## Table of effective hole mass, volume per atom and band gap for crystals of four elements

The table holds calculated effective hole mass, volume per atom and band gap. It covers 10 crystals of four elements. The calculations used PBE in GPAW. Not every crystal here has been made. Calculations of this kind cannot tell which ones can be.

| crystal | structure | hole mass (mₑ) | volume per atom (Å³) | band gap (eV) |
|---|---|---|---|---|
| Cs2Ga2Te3S | P1 | 1.33 | 41.500 | 1.67 |
| Cs2AgSbBr6 | Fm-3m | 0.38 | 36.775 | 0.87 |
| NaBiP2Se6 | P2_1 | 1.30 | 26.820 | 1.69 |
| MgPb2TeSe2 | P-3m1 | 0.22 | 28.512 | 0.49 |
| Al4Te2SeS | Pm | 1.38 | 29.194 | 1.48 |
| In2BAsP2 | Imm2 | 0.10 | 21.516 | 0.30 |
| ZrHfTi2O8 | Cmm2 | 2.57 | 11.801 | 2.29 |
| InTl2SbS4 | P-42m | 0.64 | 29.979 | 0.94 |
| Rb2CdSnI6 | P4/m | 0.32 | 44.602 | 0.96 |
| BaSrHf2O6 | Cmmm | 1.26 | 14.598 | 3.58 |

There is a positive tendency. Where the band gap is larger, the effective hole mass is mostly larger too. Not every pair fits. For BaSrHf2O6 the band gap is 3.58 eV and the effective hole mass is 1.26 mₑ. For Al4Te2SeS they are 1.48 eV and 1.38 mₑ. The effective hole mass of BaSrHf2O6 is smaller, although its band gap is larger. Of all entries, ZrHfTi2O8 has the largest effective hole mass: 2.57 mₑ. At the other end is In2BAsP2, with 0.10 mₑ.